### Calculated densities of states near the Fermi level of crystals of four elements

I've put the densities of states near the Fermi level of 18 crystals of four elements into the table below. The figures come from PBEsol calculations run in GPAW. I worked out the mean atomic mass from each formula, so it isn't a product of the calculations.

| crystal | DOS within 0.2 eV of the Fermi level (states/eV per atom) | mean atomic mass (u) |
|---|---|---|
| Cu5AgPtIr (Pmm2) | 0.472 | 102 |
| TiCrSiC (R3m) | 0.958 | 35 |
| VPd2Pt2Ge (Pmmm) | 0.774 | 121 |
| LuMgScGe2 (Cmmm) | 0.300 | 78 |
| VPb2SbO6 (Amm2) | 0.300 | 68 |
| Mg2ScPO2 (I4/mmm) | 0.020 | 26 |
| CoCuSiGe (Pmc2_1) | 0.317 | 56 |
| Nb3Co3Si2Ge (P-6) | 0.831 | 65 |
| InCuAgPd3 (P3m1) | 0.363 | 101 |
| HfTiV2Si4 (Pmmm) | 0.587 | 55 |
| MnIn2FeCu4 (R-3m) | 0.595 | 74 |
| Ga2GeTe2Se2 (I-4m2) | 0.377 | 89 |
| Mg2Sn2Te3S (Pmmm) | 0.103 | 88 |
| Co2CuPtO4 (P2/m) | 0.315 | 55 |
| NbFePb2O6 (P4/mmm) | 0.318 | 66 |
| GaInTe2H2 (Pmm2) | 0.272 | 74 |
| Li2Cr2CS (P4mm) | 0.738 | 27 |
| Zn3GaNi3As (Amm2) | 0.441 | 65 |

As far as this table goes, knowing the density of states near the Fermi level of a crystal tells you little about its mean atomic mass. If you take the 3 crystals that contain magnesium, their mean density of states near the Fermi level comes to 0.141 states/eV per atom, against 0.511 states/eV per atom for the remainder.